**Crystals that contain indium compared by volume per atom and density**

Using UPET, the volume per atom and density of 19 crystals that contain indium were calculated with PET-OMat-S. The results are set out in the table below. Note the difference in kind: the mean atomic mass comes from the formula, not from the calculations.

| crystal | structure | volume per atom (Å³) | mean atomic mass (u) | density (g/cm³) |
|---|---|---|---|---|
| ScIn3 | Cu3Au type | 23.517 | 97 | 6.874 |
| GaInAg2S4 | I-4 | 23.638 | 66 | 4.641 |
| LiHf2InO6 | Pmm2 | 14.537 | 57 | 6.565 |
| InNi3CuAg | P-6m2 | 13.858 | 77 | 9.233 |
| Al2GaInO6 | R3 | 10.122 | 33 | 5.487 |
| In8As3P5 | Pm | 27.605 | 81 | 4.881 |
| InSe | I4/mmm | 25.655 | 97 | 6.271 |
| Al2GaIn3As6 | Pm | 26.509 | 76 | 4.790 |
| In8Sb5As3 | Pm | 33.838 | 110 | 5.374 |
| ScInN2 | P-6m2 | 14.409 | 47 | 5.410 |
| Y2Sc2AlInN6 | Cm | 12.454 | 41 | 5.484 |
| Ti3InC | Pm-3m | 15.315 | 54 | 5.864 |
| In2Rh | P4/mmm | 21.770 | 111 | 8.455 |
| YZn2InSi2N6 | P1 | 12.414 | 40 | 5.292 |
| Sr2LuIn | Heusler | 35.728 | 116 | 5.403 |
| Al2In2As3P | Pm | 25.520 | 67 | 4.387 |
| Al3In3As4P2 | Cm | 25.366 | 66 | 4.293 |
| AlGaIn2As2P2 | Pm | 24.919 | 67 | 4.482 |
| Al3InO6 | Cm | 10.868 | 29 | 4.458 |

Looking down the column for volume per atom, we find the largest value for Sr2LuIn (35.728 Å³) and the smallest for Al2GaInO6 (10.122 Å³). There is a tendency for volume per atom and mean atomic mass to go together: a larger volume per atom generally comes with a higher mean atomic mass. An exception is Al2GaIn3As6: its volume per atom is larger than that of In2Rh (26.509 Å³ against 21.770 Å³), yet its mean atomic mass is lower (76 u against 111 u). GaInAg2S4 and InNi3CuAg also run against the tendency. Although the volume per atom of GaInAg2S4 is larger (23.638 Å³, compared with 13.858 Å³ for InNi3CuAg), its mean atomic mass is lower, at 66 u as opposed to 77 u. The mean volume per atom is 11.842 Å³ for the 3 crystals that contain oxygen and 22.657 Å³ for the rest of the table.